The table lists the elastic constant C11, longitudinal speed of sound and mean nearest-neighbour distance of 13 crystals of space group P3m1 that contain arsenic, calculated with r2SCAN in VASP.

```
crystal     C11 (GPa)  longitudinal speed of sound (km/s)  mean nearest-neighbour distance (Å)
Ga3SbAs2       122.65                                4.68                                 2.49
Ga2InAs3       118.57                                4.64                                 2.48
GaAlAs2        142.44                                5.50                                 2.45
Al2GaBiAs2     113.08                                4.57                                 2.50
InBAsN         232.78                                6.02                                 1.85
Al6SbAs5       135.61                                5.80                                 2.47
In3SbAs2        90.06                                3.93                                 2.67
AlIn2As3       113.22                                4.62                                 2.54
Al3SbAs2       126.59                                5.55                                 2.49
AlIn3As3N      111.27                                4.58                                 2.40
Ga5InAs6       132.29                                4.86                                 2.46
AlGa2SbAs2     127.60                                4.97                                 2.49
AlB2As3        213.65                                6.85                                 2.13
```

Elastic constant C11 and longitudinal speed of sound mostly rise together: a higher elastic constant C11 usually means a higher longitudinal speed of sound. Ga5InAs6 and Al3SbAs2 go against this. Ga5InAs6 has the higher elastic constant C11 (132.29 GPa against 126.59 GPa), yet its longitudinal speed of sound is lower: 4.86 km/s against 5.55 km/s. Down the group, the elastic constant C11 falls throughout: Al3SbAs2 126.59 GPa, Ga3SbAs2 122.65 GPa, In3SbAs2 90.06 GPa.